## Calculated volume per atom, estimated Vickers hardness and Poisson's ratio of crystals of space group Imm2

For 8 crystals of space group Imm2, the volume per atom, estimated Vickers hardness and Poisson's ratio were calculated with PET-MAD-S 1.6 using UPET. The results are given in the table below.

```
crystal   volume per atom (Å³)  estimated Vickers hardness (GPa)  Poisson's ratio
B5SbP4                  12.762                              21.0             0.16
B3SbAs2                 15.067                              16.0             0.17
Al3P2N                  16.529                              10.0             0.25
AlGa4P5                 20.291                               7.4             0.24
Ga3SbAsP                23.803                               6.0             0.24
Al3SbAsP                24.133                               5.6             0.26
GaIn2As3                26.473                               4.5             0.28
In3SbAsP                29.499                               3.8             0.30
```

Of the crystals in the table, B5SbP4 had the highest estimated Vickers hardness (21.0 GPa) and In3SbAsP the lowest estimated Vickers hardness (3.8 GPa). For every pair of crystals, the one with the larger value of volume per atom had the smaller value of estimated Vickers hardness, so one ranking was the inverse of the other. The estimated Vickers hardness showed no steady trend down the group, as the series Al3SbAsP 5.6 GPa, Ga3SbAsP 6.0 GPa, In3SbAsP 3.8 GPa illustrates. A mean estimated Vickers hardness of 7.2 GPa was found for the 5 crystals that contain arsenic, against 12.8 GPa for the others.